Point defects in crystals that contain arsenic: gap between filled and empty levels, maximum shift of a host atom and outward shift of the neighbours

We calculated the gap between filled and empty levels, maximum shift of a host atom and outward shift of the neighbours of 6 point defects in crystals that contain arsenic with r2SCAN, using GPAW, and list them in the table.

| crystal | crystal structure | defect | gap between filled and empty levels (eV) | max. shift of a host atom (Å) | mean outward shift of neighbours (Å) |
|---|---|---|---|---|---|
| AlGaInAs3 | P3m1 | As-on-In antisite, cell of 24 atoms | 0.1 | 0.1 | 0.02 |
| Ga5InAs6 | P3m1 | In-on-Ga antisite (site 3 of 5), cell of 36 atoms | 0.5 | 0.1 | 0.13 |
| GaB2As3 | Imm2 | As vacancy (3-fold site), cell of 29 atoms | 0.0 | 2.5 | 0.04 |
| AlGa5As6 | Pm | As vacancy (site 4 of 6), cell of 23 atoms | 0.0 | 0.5 | -0.13 |
| BaSrCd4As4 | P-3m1 | Ba-on-Cd antisite (site 1 of 2), cell of 30 atoms | 0.7 | 0.3 | 0.24 |
| AlGa2Sb2As | P3m1 | Sb vacancy (next to 3 Al and 1 Ga), cell of 23 atoms | 0.0 | 0.7 | -0.18 |

The 3 crystals that contain aluminium have a mean gap between filled and empty levels of 0.0 eV, against 0.4 eV for the others. Crystals with a larger outward shift of the neighbours tend to have a larger gap between filled and empty levels as well. One exception is the As vacancy in GaB2As3, which has a larger outward shift of the neighbours than the As-on-In antisite in AlGaInAs3 (0.04 Å against 0.02 Å) but a smaller gap between filled and empty levels (0.0 eV against 0.1 eV).